Listed below are 7 point defects in crystals that contain sulfur with their distance to the site's neighbours and change in volume per atom, as obtained from r2SCAN+D4 calculations in VASP.

```
crystal,crystal structure,defect,mean distance to neighbours (Å),change in volume (%)
Hg2TeS,R3m,"I-doped, cell of 28 atoms",3.0952,1.290
Cd5Se4S,R3m,"Sb-doped, cell of 30 atoms",2.8436,1.396
Al2SeS,P-6m2,"Sb-doped, −2.25% biaxial strain in the (0001) plane, cell of 32 atoms",2.6622,1.916
Mg3Se2S,P-3m1,8.33% Al,2.6562,-0.075
Ga4Te2SeS,P3m1,"Sb-doped, cell of 32 atoms",2.6126,1.285
Ga2TeS,P-6m2,"25% Zn, +1.5% biaxial strain in the (0001) plane",2.5358,-1.374
SiS2,CdI2 type,5.56% Se,2.4210,1.174
```

The table shows a tendency for the change in volume per atom to be larger in crystals whose distance to the site's neighbours is larger. Against the trend, I-doped Hg2TeS, although its distance to the site's neighbours (3.0952 Å) is larger than that of Sb-doped Al2SeS (2.6622 Å), has a change in volume per atom of 1.290 %, which is smaller than the 1.916 % of Sb-doped Al2SeS. Of all entries, Sb-doped Al2SeS has the largest change in volume per atom, 1.916 %, and Ga2TeS with 25% Zn the smallest change in volume per atom, -1.374 %.